The band gap and volume per atom of crystals of space group C2/m

Calculations with r2SCAN in the unnamed code provide the band gap and volume per atom of the 8 crystals of space group C2/m gathered in the table below. Of the quantities in the table, only the mean atomic mass is not a calculated result, being given by the formula of each crystal.

```
crystal,mean atomic mass (u),band gap (eV),volume per atom (Å³)
SrCaCd4Sb4,106,0.4,29.901
Hf6Al2CN,115,0.0,16.951
TaPd5,119,0.0,15.123
VW3Si6Ge2,76,0.0,13.642
Mg5Sn2O7,34,1.3,12.415
YSc8Ga2BiN12,40,0.0,11.888
Sc3Al2N5,26,1.0,10.239
Ti3Al2N5,27,0.0,9.046
```

Among these crystals the volume per atom is largest for SrCaCd4Sb4, at 29.901 Å³, and smallest for Ti3Al2N5, at 9.046 Å³. The volume per atom broadly follows the mean atomic mass, so that crystals whose mean atomic mass is higher tend to have a volume per atom that is larger too. Compare TaPd5 and SrCaCd4Sb4. Although the mean atomic mass of TaPd5 is higher (119 u against 106 u), its volume per atom (15.123 Å³) is smaller than the 29.901 Å³ of SrCaCd4Sb4. Grouping the crystals shows a mean volume per atom of 12.031 Å³ for the 4 that contain nitrogen, set against 17.770 Å³ for all the others.